Electron affinity, minimum direct gap and ionisation energy of single layers that contain selenium

The table lists the electron affinity, minimum direct gap and ionisation energy of 10 single layers that contain selenium, calculated with HSE06 in VASP 6.6.1. Before these calculations, the crystal structures were relaxed with PBEsol.

```
crystal     electron affinity (eV)  minimum direct gap (eV)  ionisation energy (eV)
HfSnSeS3                      6.02                     0.86                    6.88
Ge4TeSe3                      3.20                     1.14                    4.34
ZrTiSnSe6                     5.22                     1.19                    6.04
GeSnBi4Se8                    4.81                     1.29                    5.70
BiSb3Se6                      4.77                     1.31                    5.81
HfSn3Se8                      5.67                     1.33                    6.30
Ga2Te2Se                      3.77                     1.45                    5.05
As2Te2Se                      3.90                     1.59                    5.28
ZrSe2                         4.95                     1.87                    6.01
Sn2SeS3                       5.01                     1.98                    6.69
```

Within this set, electron affinity and minimum direct gap appear unrelated.